For 12 point defects in crystals that contain molybdenum, the density of states near the Fermi level and distance to the site's neighbours were computed with PBE. The program used was the unnamed code. The table summarises the results.

```
crystal,crystal structure,defect,DOS within 0.4 eV of the Fermi level (states/eV per atom),mean distance to neighbours (Å)
Mo5Ge3,I4/mcm,16.7% In,0.630,2.76
WMoSi2Ge2,Cmmm,"Ga-doped, cell of 36 atoms",0.213,2.69
CrMo7N8,Cm,"F-doped, cell of 32 atoms",0.425,2.37
TaMoCN,P3m1,25% O,0.399,2.32
TaMoC2,P-6m2,11.1% Nb,0.507,2.28
Ta3Mo3N4,P4mm,5% O,0.333,2.26
NbMoN2,Pmm2,6.25% C,0.373,2.21
CrMo3N4,P-6m2,"Mn-doped, cell of 32 atoms",0.547,2.19
Mo3B2,P4/mbm,"P-doped, cell of 30 atoms",0.572,2.13
W2MoN3,P3m1,25% Zr,0.665,2.10
MoSiC2,P6_3mc,"Ga-doped, cell of 32 atoms",0.436,2.04
K2RuMoO6,P4/mmm,"Ga-doped, cell of 40 atoms",0.334,2.02
```

If we compare density of states near the Fermi level and distance to the site's neighbours, no consistent pattern emerges in this set.